# Films with (010) faces that contain nitrogen: minimum direct gap, surface energy, mean nearest-neighbour distance and electron affinity

Values of minimum direct gap, surface energy, mean nearest-neighbour distance and electron affinity for 8 films with (010) faces that contain nitrogen follow. They were calculated with LDA in VASP 6.6.1.

| crystal | crystal structure | film | minimum direct gap (eV) | surface energy (J/m²) | mean nearest-neighbour distance (Å) | electron affinity (eV) |
|---|---|---|---|---|---|---|
| TaSeN(010) | P2_1/c | 5.7 Å | 0.410 | 1.125 | 2.1339 | 5.8 |
| LuScAlN3(010) | Imm2 | 6.8 Å | 0.475 | 1.269 | 2.1321 | 3.4 |
| ScInN2(010) | C2/m | 6.4 Å | 0.293 | 2.291 | 2.1073 | 4.3 |
| Li2TaNbN4(010) | C2/m | 7.6 Å | 0.490 | 2.417 | 2.0118 | 4.1 |
| SiGeSnN4(010) | P2_1/m | 7.8 Å | 0.203 | 2.144 | 1.7695 | 5.7 |
| Si2GeN4(010) | P2_1/m | 7.4 Å | 1.020 | 2.861 | 1.6991 | 5.0 |
| GaB2AsN2(010) | Cm | 7.5 Å | 1.312 | 0.590 | 1.6679 | 4.3 |
| Si2N2O(010) | Cmc2_1 | 5.5 Å | 2.762 | 2.346 | 1.6283 | 4.0 |

As the minimum direct gap rises, the mean nearest-neighbour distance mostly falls. Compared with SiGeSnN4(010), LuScAlN3(010) has the larger minimum direct gap (0.475 eV against 0.203 eV), yet its mean nearest-neighbour distance of 2.1321 Å is larger than the 1.7695 Å of SiGeSnN4(010).